Here are 6 point defects in crystals that contain oxygen with their maximum atomic spin moment and maximum gap near the Fermi level, calculated with PBE+rVV10L using VASP. All structures had been relaxed beforehand with PBEsol.

| crystal | crystal structure | defect | max. spin moment of an atom (μB) | max. gap near the Fermi level (eV) |
|---|---|---|---|---|
| Na2Mn3O7 | P-1 | N-doped, cell of 24 atoms | 2.7 | 0.5 |
| MgGaInO4 | R3m | 25% N | 0.6 | 0.6 |
| HfSi3O8 | C2 | N-doped, cell of 24 atoms | 0.5 | 3.4 |
| TiZnO3 | R3c | 25% Al | 0.4 | 2.9 |
| Y2AlGaO6 | R3 | Hf-doped, cell of 40 atoms | 0.3 | 3.9 |
| Mg2HfSiO6 | R3 | Mg-on-Si antisite, cell of 40 atoms | 0.2 | 4.9 |

Looking at maximum atomic spin moment, N-doped Na2Mn3O7 comes out highest at 2.7 μB and the Mg-on-Si antisite in Mg2HfSiO6 lowest at 0.2 μB. On the whole, the maximum gap near the Fermi level falls as the maximum atomic spin moment rises in this table. N-doped HfSi3O8 doesn't follow this. Its maximum atomic spin moment is larger than that of TiZnO3 with 25% Al (0.5 μB against 0.4 μB), yet its maximum gap near the Fermi level, 3.4 eV, is larger than the 2.9 eV of TiZnO3 with 25% Al.